Crystals with the cubic perovskite structure and their calculated band gap and mean nearest-neighbour distance

The band gap and mean nearest-neighbour distance of the 8 crystals with the cubic perovskite structure in the following table are calculated values, obtained with AM05 as implemented in Quantum ESPRESSO 7.5.

```
crystal  band gap (eV)  mean nearest-neighbour distance (Å)
BaTaO3            0.00                               2.2045
CaSnO3            1.56                               2.1817
BaTiO3            1.79                               2.1582
SrTiO3            1.85                               2.1118
CaTiO3            1.89                               2.0846
KCdF3             2.94                               2.3947
RbCdF3            3.01                               2.4112
KMgF3             7.03                               2.1785
```

At one end of the range stands RbCdF3, whose mean nearest-neighbour distance of 2.4112 Å is the largest in the table, and at the other end CaTiO3, with 2.0846 Å. The band gap and the mean nearest-neighbour distance show no clear relation to each other in this table. In the series CaTiO3 2.0846 Å, SrTiO3 2.1118 Å, BaTiO3 2.1582 Å, each step down the group brings an increase in the mean nearest-neighbour distance.